The following table summarizes the density, effective hole mass, effective electron mass and band gap of 11 crystals that contain selenium, as calculated with VASP 6.6.1 at the PBEsol level.

\begin{tabular}{lrrrr}
\hline
crystal & density (g/cm³) & hole mass (mₑ) & electron mass (mₑ) & band gap (eV) \\
\hline
Sn2Se3S (C2) & 4.741 & 0.4 & 0.2 & 1.15 \\
Zn3SeS2 (R3) & 4.633 & 0.4 & 0.1 & 1.73 \\
Mg2CdTe2Se (P3m1) & 4.399 & 0.3 & 0.1 & 1.09 \\
Mg2Cd2HgSe5 (R3m) & 5.235 & 0.2 & 0.1 & 0.40 \\
ZnIn2Te2Se2 (C2) & 5.636 & 0.2 & 0.1 & 0.59 \\
Cd8Te7Se (Pmm2) & 5.811 & 0.1 & 0.1 & 0.52 \\
LiGaSe2 (Pna2\_1) & 4.211 & 0.5 & 0.2 & 2.15 \\
MgZn8CdSe10 (P3m1) & 5.160 & 0.4 & 0.1 & 0.93 \\
Zn2Be2Te2SeS (P3m1) & 4.947 & 0.3 & 0.3 & 1.00 \\
MgBeCd2Se4 (Pmm2) & 4.867 & 0.3 & 0.1 & 1.39 \\
MgCd2Se3 (I-4m2) & 4.889 & 0.3 & 0.1 & 1.08 \\
\hline
\end{tabular}

The lowest density is obtained for LiGaSe2, with 4.211 g/cm³, and the highest for Cd8Te7Se, with 5.811 g/cm³. Crystals with a higher density tend to have a smaller band gap. A deviation is observed for MgBeCd2Se4 compared with Mg2CdTe2Se. Its density is higher (4.867 g/cm³ against 4.399 g/cm³), but its band gap (1.39 eV) is larger than that of Mg2CdTe2Se (1.09 eV).

Calculations of this kind do not establish whether all of these crystals can be made, and some of them exist only on paper.